Table of maximum atomic spin moment and maximum gap near the Fermi level for point defects in crystals that contain oxygen

Maximum atomic spin moment and maximum gap near the Fermi level, calculated with EV93 in VASP, for 11 point defects in crystals that contain oxygen. Values are below. Before these runs, all structures were relaxed with r2SCAN.

```
crystal  crystal structure                      defect  max. spin moment of an atom (μB)  max. gap near the Fermi level (eV)
BaWO4               I4_1/a  Rb-doped, cell of 24 atoms                              0.08                               4.950
TaInO4                P2/c                     3.12% H                              0.29                               3.354
YGaO3               P6_3cm  Cd-doped, cell of 30 atoms                              0.16                               3.238
ZrO2                P2_1/c  Bi-doped, cell of 48 atoms                              0.23                               2.605
TiZnO3                 R-3  Ag-doped, cell of 40 atoms                              0.41                               2.319
SiO2              P4_2/mnm  Re-doped, cell of 48 atoms                              0.81                               2.196
ZnWO4                 P2/c  Ag-doped, cell of 24 atoms                              0.44                               1.959
Si2N2O              Cmc2_1   V-doped, cell of 40 atoms                              0.95                               1.774
La2O3                P-3m1                    5.56% Si                              0.47                               1.226
TiO2              P4_2/mnm  Rh-doped, cell of 48 atoms                              0.56                               1.095
AlAgO2                R-3m   P-doped, cell of 52 atoms                              0.30                               0.794
```

Trend: larger maximum atomic spin moment, smaller maximum gap near the Fermi level. It holds for most rows, not all. Compare Re-doped SiO2 and P-doped AlAgO2. Re-doped SiO2 has the larger maximum atomic spin moment, 0.81 μB against 0.30 μB. But its maximum gap near the Fermi level is larger, 2.196 eV against 0.794 eV. For maximum atomic spin moment, V-doped Si2N2O is at the top with 0.95 μB and Rb-doped BaWO4 at the bottom with 0.08 μB.